Calculations with LDA in Quantum ESPRESSO supply the maximum atomic spin moment and gap between filled and empty levels of the 6 point defects in crystals that contain zirconium gathered in the following table.

| crystal | crystal structure | defect | max. spin moment of an atom (μB) | gap between filled and empty levels (eV) |
|---|---|---|---|---|
| Zr2SiGeO8 | I-4 | V-doped, cell of 24 atoms | 0.801 | 0.2 |
| ZrHf3O8 | Pmm2 | V-doped, cell of 24 atoms | 0.722 | 0.0 |
| ZrO2 | Pca2_1 | 12.5% N | 0.587 | 0.3 |
| ZrHfO4 | P-4m2 | Zr vacancy, −0.75% biaxial strain in the (001) plane, cell of 23 atoms | 0.536 | 0.0 |
| ZrHfTi2O8 | Pm | 6.25% N | 0.520 | 0.4 |
| Ba2ZrTiO6 | P4mm | Ti vacancy, cell of 39 atoms | 0.453 | 0.0 |

Across these crystals, the gap between filled and empty levels does not follow the maximum atomic spin moment in any evident way.